Calculations with LDA in CP2K 2026.2 gave the band gaps of the 14 crystals of space group Pm that contain germanium listed here. The geometries had been relaxed with a different method, PBE, prior to these calculations. The mean atomic mass followed from the formula and was not part of the calculated results.

| crystal | mean atomic mass (u) | band gap (eV) |
|---|---|---|
| Si5GeN8 | 23.2 | 3.889 |
| Si3Ge3N8 | 29.6 | 3.225 |
| ZrSi3Ge2N8 | 30.9 | 2.205 |
| Si3GeSn2N8 | 36.2 | 1.935 |
| Zr2Si3GeN8 | 32.2 | 1.883 |
| Mg3CdGe4O8 | 37.7 | 1.252 |
| Si2GeSn3N8 | 42.6 | 1.205 |
| ZnCdGe2O4 | 48.4 | 0.798 |
| Ni8Si3Ge5 | 57.3 | 0.000 |
| CoNi3Si2Ge2 | 54.6 | 0.000 |
| Ni4SiGe3 | 60.1 | 0.000 |
| Si5GeSb8 | 84.8 | 0.000 |
| Si5GeP8 | 32.9 | 0.000 |
| Si4GeSn2C5 | 40.2 | 0.000 |

Crystals with a higher mean atomic mass mostly had a smaller band gap. One exception was Si2GeSn3N8: its mean atomic mass was higher than that of Si5GeP8 (42.6 u against 32.9 u), yet its band gap was larger (1.205 eV against 0.000 eV). Of the entries, 6 contain nitrogen. Their mean band gap was 2.390 eV, compared with 0.256 eV for the others.

LDA usually underestimates band gaps compared with measured ones.